For this part of the report, 7 crystals that contain zinc were calculated with HSE06 in the unnamed plane-wave code, and their longitudinal speed of sound, Debye temperature, density and Young's modulus are given in the table.

```json
[
  {"crystal": "Y3Mg2Zn", "structure": "P-3m1", "longitudinal speed of sound (km/s)": 4.76, "elastic Debye temperature (K)": 316.2, "density (g/cm³)": 4.03, "Young's modulus (GPa)": 79.96},
  {"crystal": "ZnAlGaSiAs4", "structure": "I-4", "longitudinal speed of sound (km/s)": 5.48, "elastic Debye temperature (K)": 374.5, "density (g/cm³)": 4.56, "Young's modulus (GPa)": 115.44},
  {"crystal": "Zn3Be3TeSe5", "structure": "Cm", "longitudinal speed of sound (km/s)": 4.81, "elastic Debye temperature (K)": 326.1, "density (g/cm³)": 4.92, "Young's modulus (GPa)": 91.88},
  {"crystal": "Zn3Be3Te4Se2", "structure": "P1", "longitudinal speed of sound (km/s)": 4.43, "elastic Debye temperature (K)": 291.3, "density (g/cm³)": 5.21, "Young's modulus (GPa)": 83.84},
  {"crystal": "HfZn3Al3", "structure": "R-3m", "longitudinal speed of sound (km/s)": 5.14, "elastic Debye temperature (K)": 381.0, "density (g/cm³)": 5.90, "Young's modulus (GPa)": 134.58},
  {"crystal": "ZnSnO3", "structure": "R3c", "longitudinal speed of sound (km/s)": 6.73, "elastic Debye temperature (K)": 526.5, "density (g/cm³)": 6.87, "Young's modulus (GPa)": 225.37},
  {"crystal": "Zn2Ni6C", "structure": "Fm-3m", "longitudinal speed of sound (km/s)": 5.94, "elastic Debye temperature (K)": 474.9, "density (g/cm³)": 8.66, "Young's modulus (GPa)": 221.74}
]
```

The highest density in the table was found for Zn2Ni6C, at 8.66 g/cm³, while the lowest density was that of Y3Mg2Zn, at 4.03 g/cm³. I found that a higher Young's modulus usually went together with a higher density. This did not hold for ZnAlGaSiAs4 and Zn3Be3Te4Se2. The Young's modulus of ZnAlGaSiAs4 was higher, 115.44 GPa against 83.84 GPa, yet its density was lower, 4.56 g/cm³ against 5.21 g/cm³.